The table lists the mean nearest-neighbour distance, minimum direct gap and ionisation energy of 16 films that contain oxygen, calculated with PBE in VASP.

```
crystal         crystal structure    film  mean nearest-neighbour distance (Å)  minimum direct gap (eV)  ionisation energy (eV)
MgBeO2(11-20)                P3m1   4.5 Å                                1.666                      3.3                   5.456
SnSiO4(110)              I4_1/amd   9.3 Å                                1.737                      1.7                   7.886
TiO2(010)                    Pbca   4.6 Å                                1.831                      3.4                   8.079
TiSiO4(010)                  Cmmm   9.6 Å                                1.836                      0.6                   7.350
AlGaO3(10-11)                 R-3  12.2 Å                                1.848                      2.5                   7.051
LaTi2TaO8(100)              I-4m2   3.5 Å                                1.860                      2.8                   6.868
ZrHfTi2O8(100)              I-4m2   3.4 Å                                1.870                      3.3                   7.014
LuAlO3(11-20)                 R3c  10.5 Å                                1.927                      3.7                   6.284
ScAlO3(001)                  C2/m   6.4 Å                                1.934                      3.9                   6.247
LaAlO3(11-20)                R-3c  10.8 Å                                1.985                      3.8                   6.146
Li2O(111)            antifluorite   5.3 Å                                1.994                      2.8                   3.937
ZrHfO4(100)                 I-4m2   8.1 Å                                2.002                      4.3                   6.717
Mg3Zn2O5(110)              I4/mmm   6.4 Å                                2.120                      2.5                   5.052
LaInO3(001)                  Pnma   5.8 Å                                2.145                      2.3                   4.896
MgCdO2(110)                P4/mmm   6.9 Å                                2.188                      1.8                   4.305
CuBiSeO(100)               P4/nmm   7.9 Å                                2.290                      0.5                   4.261
```

Within this set, knowing the ionisation energy of a crystal says little about its minimum direct gap. The mean minimum direct gap is 3.5 eV for the 4 crystals that contain aluminium and 2.4 eV for all others. Of the crystals listed, ZrHfO4(100) has the largest minimum direct gap (4.3 eV) and CuBiSeO(100) the smallest (0.5 eV).